**Data brief: bulk modulus, volume per atom and shear modulus of crystals of space group Pnma**

Below are bulk modulus, volume per atom and shear modulus of 12 crystals of space group Pnma. None of the values is measured. They were computed in SevenNet 0.13.0 with SevenNet-0. The formula determines the mean atomic mass. No calculation was involved.

| crystal | bulk modulus (GPa) | mean atomic mass (u) | volume per atom (Å³) | shear modulus (GPa) |
|---|---|---|---|---|
| AlHO2 | 156.69 | 15 | 7.516 | 110.2 |
| GaHO2 | 139.25 | 26 | 8.512 | 70.8 |
| CrHO2 | 146.99 | 21 | 8.587 | 62.9 |
| ScHO2 | 95.13 | 19 | 10.101 | 53.5 |
| LiZnF3 | 73.37 | 26 | 10.788 | 30.8 |
| LiScO2 | 87.74 | 21 | 12.025 | 40.3 |
| LiHgPO4 | 65.51 | 43 | 12.629 | 13.3 |
| NaFeAsO4 | 66.78 | 31 | 12.999 | 25.8 |
| In2SiO5 | 119.50 | 42 | 13.915 | 42.2 |
| Pd2Si | 167.54 | 80 | 14.562 | 25.7 |
| PtSi | 149.15 | 112 | 15.426 | 28.1 |
| HfSO5 | 113.69 | 42 | 16.018 | 38.2 |

The shear modulus and the mean atomic mass tend to move in opposite directions. Crystals with a higher shear modulus mostly have a lower mean atomic mass. In2SiO5 goes against this trend. Its shear modulus is higher than that of LiZnF3, 42.2 GPa against 30.8 GPa. Yet its mean atomic mass is higher, 42 u against 26 u. Another departure involves GaHO2 and ScHO2. With 70.8 GPa, GaHO2 exceeds the 53.5 GPa of ScHO2 in shear modulus. The mean atomic mass of GaHO2 still does not follow. At 26 u, it is higher than the 19 u of ScHO2. NaFeAsO4 and Pd2Si have nearly the same shear modulus: 25.8 GPa and 25.7 GPa. Their mean atomic masses differ clearly: 31 u and 80 u. No crystal here exceeds AlHO2 in shear modulus, at 110.2 GPa. None falls below LiHgPO4, at 13.3 GPa. The 4 crystals that contain hydrogen have a mean shear modulus of 74.3 GPa. The others average 30.6 GPa.